The table lists elastic constant C12, Young's modulus and Debye temperature for 12 crystals of space group R3m. All values were calculated with PBE+D3(BJ) in CP2K.

| crystal | C12 (GPa) | Young's modulus (GPa) | elastic Debye temperature (K) |
|---|---|---|---|
| ZnSiN2 | 109 | 237.9 | 668 |
| Al4AsP3 | 53 | 118.2 | 496 |
| AlBSbN | 64 | 154.2 | 475 |
| Al2AsP | 50 | 113.7 | 454 |
| AlBSbAs | 37 | 135.7 | 413 |
| GaBSbAs | 37 | 135.9 | 380 |
| AlInP2 | 50 | 98.5 | 376 |
| InBSbAs | 39 | 101.0 | 306 |
| InAlSb2 | 31 | 62.8 | 232 |
| AlGaIn2Sb4 | 30 | 60.2 | 221 |
| ZnHgS2 | 46 | 56.1 | 219 |
| GaInSb2 | 29 | 59.5 | 214 |

Where the elastic constant C12 is higher, the Debye temperature is mostly higher too. ZnHgS2 breaks the tendency. With 46 GPa, its elastic constant C12 is higher than the 37 GPa of AlBSbAs. Its Debye temperature of 219 K is lower than the 413 K of AlBSbAs.